Below are density, formation energy and mean nearest-neighbour distance of 12 crystals that contain arsenic, calculated with PET-OMat-S using UPET. The mean atomic mass needs no calculation, just the formula.

```
crystal,structure,density (g/cm³),mean atomic mass (u),formation energy (eV/atom),mean nearest-neighbour distance (Å)
TaNbAsP,Pc,9.335,95,-0.753,2.5682
RuAs2,Pnnm,8.081,84,-0.357,2.4670
Al2In4As5P,P1,4.737,77,-0.317,2.5095
In8AsP7,R3,5.133,76,-0.105,2.5613
Al2In2SbAs2P,Pmm2,4.490,73,-0.281,2.5334
Al2GaIn2As5,Imm2,4.680,73,-0.341,2.5209
AlCoAgAs,Pm,7.125,67,-0.050,2.4370
BaMg2As2,P-3m1,4.033,67,-0.939,2.8532
NbSiAs,P4/nmm,6.600,65,-0.592,2.6252
Ga10As4PN5,Pm,5.359,55,-0.125,2.1343
BeSiAs2,I-42d,4.006,47,-0.218,2.2969
K4Na2Al2AsP3,Cm,2.227,35,-0.565,2.8138
```

Where the mean nearest-neighbour distance is larger, the formation energy is mostly lower. One exception is In8AsP7. Its mean nearest-neighbour distance is larger than that of RuAs2 (2.5613 Å vs 2.4670 Å), but its formation energy is higher (-0.105 eV/atom vs -0.357 eV/atom). The highest formation energy belongs to AlCoAgAs (-0.050 eV/atom) and the lowest to BaMg2As2 (-0.939 eV/atom). The mean nearest-neighbour distance of TaNbAsP and In8AsP7 is nearly the same, 2.5682 Å vs 2.5613 Å, while the formation energy is -0.753 eV/atom vs -0.105 eV/atom.